### Electron affinity and minimum direct gap of films with (100) faces from calculation

Here you find 9 films with (100) faces with their electron affinity and minimum direct gap, each calculated with PBE+D3(BJ) in SIESTA 5.4.2. The crystal structures were relaxed with PBEsol before these calculations.

| crystal | crystal structure | film | electron affinity (eV) | minimum direct gap (eV) |
|---|---|---|---|---|
| RbGeCl3(100) | P2_1/m | 21.9 Å | 1.912 | 3.75 |
| Al2GaAs3(100) | I-4m2 | 6.0 Å | 4.857 | 0.61 |
| Al5As2P3(100) | Imm2 | 3.9 Å | 3.582 | 2.21 |
| AlGa2As3(100) | Imm2 | 6.0 Å | 4.784 | 0.78 |
| Mg3TeSeS(100) | Imm2 | 10.7 Å | 3.187 | 2.26 |
| GeSnO4(100) | Cmmm | 12.9 Å | 7.114 | 0.73 |
| SiGeN2O(100) | P2_1 | 9.6 Å | 3.845 | 3.00 |
| Cs3I2Br(100) | Cmmm | 9.4 Å | 0.926 | 3.58 |
| BaLa2Cl8(100) | C2/m | 4.2 Å | 3.252 | 3.80 |

- Of all entries, BaLa2Cl8(100) shows the largest minimum direct gap (3.80 eV) and Al2GaAs3(100) the smallest (0.61 eV).
- The minimum direct gap and the electron affinity mostly move in opposite directions: where the minimum direct gap is larger, the electron affinity is usually smaller.
- The tendency breaks for BaLa2Cl8(100) and Cs3I2Br(100). With 3.80 eV against 3.58 eV, the minimum direct gap of BaLa2Cl8(100) is larger, yet its electron affinity (3.252 eV) is larger than that of Cs3I2Br(100) (0.926 eV).
- Averaged over the 3 crystals that contain arsenic, the minimum direct gap comes to 1.20 eV. The other crystals give a mean of 2.85 eV.